Density of states near the Fermi level and maximum atomic spin moment of 7 point defects in crystals that contain cobalt, from HSE06 calculations in the unnamed code. Geometries come from a relaxation with PBEsol.

| crystal | crystal structure | defect | DOS within 0.4 eV of the Fermi level (states/eV per atom) | max. spin moment of an atom (μB) |
|---|---|---|---|---|
| TaAlCo2 | Heusler | Pb-doped, cell of 32 atoms | 0.138 | 1.40 |
| FeCo2Si | Heusler | Al-doped, cell of 32 atoms | 0.111 | 3.35 |
| In2CoAu2 | P3m1 | close pair of Cu dopants, cell of 30 atoms | 0.237 | 2.01 |
| HfCo2Sn | Heusler | Pd-doped, cell of 32 atoms | 0.136 | 1.50 |
| MnAlCo2 | Heusler | Cu-doped, cell of 32 atoms | 0.517 | 3.42 |
| Co | fcc | Rh-doped, cell of 27 atoms | 0.417 | 2.02 |
| TaCo2 | cubic Laves | W-doped, cell of 24 atoms | 0.737 | 1.95 |

Cu-doped MnAlCo2 tops the table in maximum atomic spin moment with 3.42 μB, and Pb-doped TaAlCo2 comes last with 1.40 μB. No clear link between density of states near the Fermi level and maximum atomic spin moment appears here.